# Crystals of space group P-3m1 that contain tellurium: calculated band gaps

The table lists 10 crystals of space group P-3m1 that contain tellurium with their band gaps, calculated with WC in FLEUR. A relaxation with r2SCAN preceded these calculations and fixed the structures. The mean atomic mass is not a result of the calculations. It follows from the formula.

```
crystal     mean atomic mass (u)  band gap (eV)
Ge3Te2Se                      92          0.311
MgCdTe2                       98          0.000
Sr2CaTe3                     100          1.609
Ge2SnTe2Se                   100          0.000
In3Te2S                      105          0.000
Sn2PbTe3                     138          0.202
Bi2SbTe3                     154          0.000
Pb3Te2Se                     159          0.572
CsAu3Te2                     163          2.010
HgPb2Te3                     166          0.000
```

In this table, the band gap and the mean atomic mass show no clear relation.